### Maximum gap near the Fermi level and distance to the site's neighbours for zirconium-doped crystals

This memo covers 20 zirconium-doped crystals. Their maximum gap near the Fermi level and distance to the site's neighbours were calculated with the unnamed plane-wave code using r2SCAN, and the results are tabulated below.

\begin{tabular}{lrrrr}
\hline
crystal & crystal structure & defect & max. gap near the Fermi level (eV) & mean distance to neighbours (Å) \\
\hline
Ga2O3 & C2/m & Zr-doped, cell of 30 atoms & 2.92 & 1.9675 \\
ZnTe & zinc blende & Zr-doped, cell of 32 atoms & 1.28 & 2.8432 \\
ScTaO4 & C2/c & Zr-doped, cell of 24 atoms & 4.16 & 2.2227 \\
PbTiO3 & P4mm & Zr-doped, cell of 40 atoms & 2.68 & 2.2707 \\
YS2 & C2/m & Zr-doped, cell of 24 atoms & 1.66 & 2.7029 \\
TaNbO5 & P2/m & Zr-doped, cell of 28 atoms & 2.55 & 2.0842 \\
InAs & zinc blende & Zr-doped, cell of 54 atoms & 0.25 & 2.6253 \\
YScInN3 & P3m1 & Zr-doped, cell of 24 atoms & 1.34 & 2.2892 \\
Cu2ZnSnSe4 & I-4 & Zr-doped, cell of 40 atoms & 0.34 & 2.5613 \\
ThSnI6 & P-31c & Zr-doped, cell of 32 atoms & 1.46 & 2.8795 \\
ScAl2GaN4 & Pm & Zr-doped, +3\% biaxial strain in the (010) plane, cell of 32 atoms & 2.34 & 2.1219 \\
Cu2ZnSnS4 & I-42m & Zr-doped, cell of 32 atoms & 0.58 & 2.4351 \\
CaF2 & fluorite & Zr-doped, cell of 24 atoms & 6.79 & 2.3565 \\
Na3VO4 & I-42m & Zr-doped, cell of 32 atoms & 4.20 & 1.9639 \\
MgTa2O6 & P4\_2/mnm & Zr-doped, cell of 36 atoms & 3.58 & 2.0838 \\
BaTiS4 & C2/c & Zr-doped, cell of 48 atoms & 1.64 & 2.5827 \\
YNbO4 & P2/c & Zr-doped, cell of 24 atoms & 3.32 & 2.2322 \\
InSb & zinc blende & Zr-doped, cell of 32 atoms & 0.42 & 2.8365 \\
YTaO4 & C2/c & Zr-doped, cell of 24 atoms & 3.84 & 2.2473 \\
ScAlGaInO6 & R3 & Zr-doped, cell of 40 atoms & 3.68 & 2.1303 \\
\hline
\end{tabular}

The largest maximum gap near the Fermi level belongs to Zr-doped CaF2 (6.79 eV) and the smallest to Zr-doped InAs (0.25 eV). On the whole, crystals with a larger distance to the site's neighbours have a smaller maximum gap near the Fermi level. Zr-doped CaF2 and Zr-doped TaNbO5 are an exception: the distance to the site's neighbours of Zr-doped CaF2 is larger (2.3565 Å against 2.0842 Å), but its maximum gap near the Fermi level of 6.79 eV is larger than that of Zr-doped TaNbO5 (2.55 eV).